## Computed bulk modulus, formation energy, transverse speed of sound and band gap for selected crystals of three elements

Using SIESTA with PBE+D3(BJ), the bulk modulus, formation energy, transverse speed of sound and band gap were calculated for each of 10 crystals of three elements, and the table records the results. Band gaps from PBE+D3(BJ) are usually underestimated compared with measurements.

| crystal | bulk modulus (GPa) | formation energy (eV/atom) | transverse speed of sound (km/s) | band gap (eV) |
|---|---|---|---|---|
| ZnSiN2 (R-3m) | 257 | -0.73 | 5.05 | 2.434 |
| MgSiN2 (P3m1) | 155 | -1.05 | 5.26 | 1.455 |
| MgZn6O7 (Imm2) | 146 | -1.63 | 2.71 | 1.103 |
| MgSnN2 (R3m) | 114 | -0.43 | 3.25 | 0.000 |
| CaPbF4 (R-3m) | 72 | -3.26 | 2.19 | 4.676 |
| Mg6SiGe2 (Immm) | 61 | -0.24 | 4.22 | 0.385 |
| MgGeO2 (P2_1/m) | 60 | -1.83 | 2.62 | 2.023 |
| Mg3Ag2S4 (P-43m) | 54 | -0.92 | 1.84 | 1.323 |
| Mg3Ag2Te4 (P-43m) | 42 | -0.46 | 1.34 | 1.068 |
| K4IF3 (Pm-3m) | 22 | -2.39 | 2.18 | 4.596 |

- The table showed a tendency for the bulk modulus to be higher in crystals whose transverse speed of sound was higher.
- This did not hold for Mg6SiGe2 and MgZn6O7. Although the transverse speed of sound was higher for Mg6SiGe2 (4.22 km/s) than for MgZn6O7 (2.71 km/s), the bulk modulus of Mg6SiGe2 (61 GPa) was lower than that of MgZn6O7 (146 GPa).
- Of all entries, MgSiN2 had the highest transverse speed of sound (5.26 km/s) and Mg3Ag2Te4 the lowest transverse speed of sound (1.34 km/s).